**Computed minimum direct gaps of crystals of four elements**

Using SIESTA 5.4.2 and PBEsol, we determined the minimum direct gaps of 8 crystals of four elements. The table summarizes these results. Prior to these calculations, the structures were relaxed with PBE. Values of the mean atomic mass were taken from the formula of each crystal rather than from the calculations.

```
crystal     structure  mean atomic mass (u)  minimum direct gap (eV)
La2LuAlO6         R-3                  57.6                     4.16
BaCaZr2O6        Cmmm                  45.6                     3.20
Ba2LaTaO6        Amm2                  69.1                     2.64
LaScAl2O6      P4/mmm                  33.4                     2.47
BaAl4PbTe8       P422                 105.2                     1.74
Al2GaIn2P5         Cm                  50.8                     1.51
Lu2ScInN4         R3m                  70.7                     1.42
Sc2Al3InN6       Amm2                  30.8                     0.81
```

Within this set of crystals, the mean atomic mass showed no clear dependence on the minimum direct gap. The mean minimum direct gap was 3.12 eV among the 4 crystals that contain oxygen and 1.37 eV among the others. The extremes of the minimum direct gap were 4.16 eV for La2LuAlO6 and 0.81 eV for Sc2Al3InN6.